## Minimum optical phonon frequency and c-axis phonon-limited resistivity at 300 K in a set of crystals of space group I-4m2

We consider 12 crystals of space group I-4m2. Their minimum optical phonon frequency and c-axis phonon-limited resistivity at 300 K were calculated with the unnamed plane-wave code at the PBEsol level and are listed below.

| crystal | min. optical phonon at Γ (cm⁻¹) | c-axis phonon-limited resistivity at 300 K (μΩ cm) |
|---|---|---|
| AlCuAu2 | 83 | 14.82 |
| CoCuRhMo | 155 | 55.34 |
| InCuAg2 | 98 | 5.97 |
| Ti4CN2 | 233 | 44.44 |
| SrCuPdGe2 | 42 | 17.99 |
| TiMoN | 178 | 57.03 |
| HfTaNb2C4 | 148 | 32.26 |
| Hf2NbAlN4 | 139 | 79.40 |
| InAu2Pd | 83 | 7.26 |
| SrCuAuGe2 | 24 | 11.33 |
| TiAl2Ir | 136 | 23.07 |
| TiNbAl2 | 179 | 21.72 |

A tendency can be seen in the table: a higher c-axis phonon-limited resistivity at 300 K mostly comes with a higher minimum optical phonon frequency. Not every pair follows this pattern. For Hf2NbAlN4 the c-axis phonon-limited resistivity at 300 K is 79.40 μΩ cm and for TiNbAl2 it is 21.72 μΩ cm, so Hf2NbAlN4 has the higher c-axis phonon-limited resistivity at 300 K, yet the minimum optical phonon frequency of Hf2NbAlN4, 139 cm⁻¹, is lower than the 179 cm⁻¹ of TiNbAl2. Ti4CN2 shows the highest minimum optical phonon frequency in the table (233 cm⁻¹), while the lowest belongs to SrCuAuGe2 (24 cm⁻¹).